**Calculated Young's modulus and volume per atom of crystals that contain nickel**

This entry gives the calculated Young's modulus and volume per atom for 12 crystals that contain nickel, obtained with PET-OMat-S in UPET.

| crystal | structure | Young's modulus (GPa) | volume per atom (Å³) |
|---|---|---|---|
| BaLaNi2S6 | Fm-3m | 50.62 | 19.49 |
| In3Ni2Pd | Cmmm | 113.77 | 18.73 |
| LiMn2NiSb2 | R3m | 78.76 | 18.14 |
| ZrNiPt2Ge4 | Pm | 66.30 | 17.08 |
| NiRuGe4 | R-3m | 63.45 | 16.57 |
| YAl8Ni4 | I4/mmm | 195.94 | 14.41 |
| Al5NiCu2 | Pmm2 | 98.96 | 13.97 |
| Al4CoNiPt2 | P4/mmm | 166.40 | 13.38 |
| TiAl2CoNi2 | Amm2 | 190.25 | 12.64 |
| TiNi6Ir2Si3 | Pm | 180.76 | 12.08 |
| Ta2NiO6 | Cmmm | 212.40 | 11.70 |
| FeCo3Ni3Pt | C2/m | 241.18 | 11.66 |

As a rule, the Young's modulus is lower where the volume per atom is larger, with some exceptions. One exception involves In3Ni2Pd and NiRuGe4. The volume per atom of In3Ni2Pd (18.73 Å³) exceeds that of NiRuGe4 (16.57 Å³), while its Young's modulus (113.77 GPa) is higher than that of NiRuGe4 (63.45 GPa). FeCo3Ni3Pt shows the highest Young's modulus in the table, at 241.18 GPa, while BaLaNi2S6 shows the lowest Young's modulus, at 50.62 GPa. These calculations say nothing about whether every crystal listed here can be made, and some are known only on paper.